Results for films with (110) faces: surface energy and mean nearest-neighbour distance

The following table holds the surface energy and mean nearest-neighbour distance of 7 films with (110) faces. All values come from calculations with MACE-MPA-0 in MACE.

```
crystal       crystal structure   film  surface energy (J/m²)  mean nearest-neighbour distance (Å)
Ti3NbN4(110)             P4/mmm  6.5 Å                   1.19                                 2.08
CrB(110)               I4_1/amd  5.1 Å                   3.00                                 1.94
TiTaAl2(110)               Pmmm  9.3 Å                   1.74                                 2.75
Hf2Pd(110)               I4/mmm  6.9 Å                   1.70                                 2.79
InN(110)              rock salt  6.6 Å                   1.51                                 2.26
TiCu(110)                P4/nmm  4.4 Å                   1.56                                 2.52
AlFe2Co(110)             P4/mmm  3.9 Å                   1.90                                 2.37
```

The mean nearest-neighbour distance is largest for Hf2Pd(110), at 2.79 Å, and smallest for CrB(110), at 1.94 Å. The surface energy does not follow the mean nearest-neighbour distance in any clear way across these crystals.